Densities of states near the Fermi level of crystals that contain platinum

We calculated densities of states near the Fermi level for 8 crystals that contain platinum with PBEsol+SOC, using VASP 6.6.1. The table gives the results. Structural relaxation preceded these calculations and was done with r2SCAN. The mean atomic mass is not a calculated result but follows from the formula.

| crystal | mean atomic mass (u) | DOS within 0.2 eV of the Fermi level (states/eV per atom) |
|---|---|---|
| CoPtO2 (R-3m) | 71.50 | 0.2 |
| CoPtSi (half-Heusler) | 94.03 | 0.5 |
| PtSiGe (half-Heusler) | 98.60 | 0.5 |
| Al2PtIr (Heusler) | 110.32 | 0.6 |
| Pt3Ru5 (P-6m2) | 136.32 | 1.1 |
| CoPt3 (Cu3Au type) | 161.04 | 1.4 |
| Pt3Ru (Cu3Au type) | 171.58 | 1.5 |
| TaPt6Mo (P-6m2) | 180.92 | 0.6 |

The density of states near the Fermi level ranges from 0.2 states/eV per atom for CoPtO2 to 1.5 states/eV per atom for Pt3Ru. Where the mean atomic mass is higher, the density of states near the Fermi level is mostly higher as well. TaPt6Mo departs from this. Its mean atomic mass is higher than that of CoPt3 (180.92 u against 161.04 u), yet its density of states near the Fermi level is lower (0.6 states/eV per atom against 1.4 states/eV per atom).